This table covers 8 crystals that contain sulfur. Their transverse speed of sound, formation energy and elastic constant C44 were calculated with PET-OMat-S+D3(BJ) using UPET.

| crystal | structure | transverse speed of sound (km/s) | formation energy (eV/atom) | C44 (GPa) |
|---|---|---|---|---|
| Mg6Te2Se3S | P3m1 | 1.89 | −1.1051 | 9.82 |
| Zn3Cd3Te5S | P3m1 | 1.73 | −0.4006 | 14.31 |
| AlGa2InS6 | R3 | 2.66 | −0.7654 | 20.83 |
| Zn3TeS2 | P3m1 | 2.37 | −0.6449 | 21.80 |
| LiGa2AgS4 | I-42m | 2.39 | −0.8404 | 25.52 |
| Y2ZnS4 | spinel | 2.69 | −1.8028 | 31.80 |
| Lu2HgS4 | spinel | 1.93 | −1.6416 | 38.40 |
| Ca6SeS5 | P-62m | 3.63 | −2.2046 | 39.42 |

In most cases, a crystal whose transverse speed of sound is higher also has a higher elastic constant C44. Compared with Lu2HgS4, AlGa2InS6 has a higher transverse speed of sound, 2.66 km/s against 1.93 km/s. Even so, its elastic constant C44 of 20.83 GPa is lower than that of Lu2HgS4, 38.40 GPa. A mean transverse speed of sound of 2.00 km/s holds for the 3 crystals that contain tellurium. For the remaining crystals it is 2.66 km/s.